Results for crystals that contain selenium: effective hole mass and minimum direct gap

The table lists the effective hole mass and minimum direct gap of 12 crystals that contain selenium, calculated with r2SCAN+rVV10 in VASP 6.6.1. The calculations start from structures relaxed earlier with r2SCAN+D3(BJ). The mean atomic mass is not a result of the calculations but follows from the formula.

```
crystal	mean atomic mass (u)	hole mass (mₑ)	minimum direct gap (eV)
W2Mo2Se7S (Pm)	95.37	0.86	1.4
MoSeS (C2/m)	68.99	0.83	1.6
WSeS (Cm)	98.29	0.74	1.7
W2SeS3 (Pm)	90.47	0.69	1.7
ZrSeS (C2/m)	67.42	0.45	0.7
InSbTe2Se (R3m)	114.15	0.35	0.4
HfSn4Se10 (P-3m1)	96.20	0.31	1.2
Sc6Te7Se2 (C2/m)	88.06	0.31	1.5
BiSbTeSe2 (R3m)	123.26	0.30	0.8
In4Se3S (Pm)	91.03	0.24	0.9
Bi6Te7Se2 (C2/m)	153.67	0.20	0.7
BiSbTe2Se (P2_1/m)	132.98	0.14	0.3
```

A mean minimum direct gap of 0.5 eV holds for the 3 crystals that contain antimony, and one of 1.3 eV for the others. As a tendency, crystals whose effective hole mass is larger also have a larger minimum direct gap. An exception is InSbTe2Se: its effective hole mass is larger than that of In4Se3S (0.35 mₑ against 0.24 mₑ), yet its minimum direct gap is smaller (0.4 eV against 0.9 eV).